The band gap and ionisation energy in this table rest on calculations with PBE+D3(BJ) in the unnamed plane-wave code and cover 6 sheets that contain arsenic.

| crystal | form | band gap (eV) | ionisation energy (eV) |
|---|---|---|---|
| As2Te3 | 4 layers | 0.435 | 4.70 |
| As2Se3 | 3 layers | 0.688 | 5.13 |
| CaAsTe3 | 2 layers | 0.813 | 5.51 |
| GeAsSe | 2 layers | 1.647 | 5.57 |
| AsPS3 | 4 layers | 1.692 | 5.62 |
| As2O3 | single layer | 4.257 | 6.06 |

Of all entries, As2O3 has the highest ionisation energy (6.06 eV) and As2Te3 the lowest ionisation energy (4.70 eV). The order by ionisation energy and the order by band gap match without exception.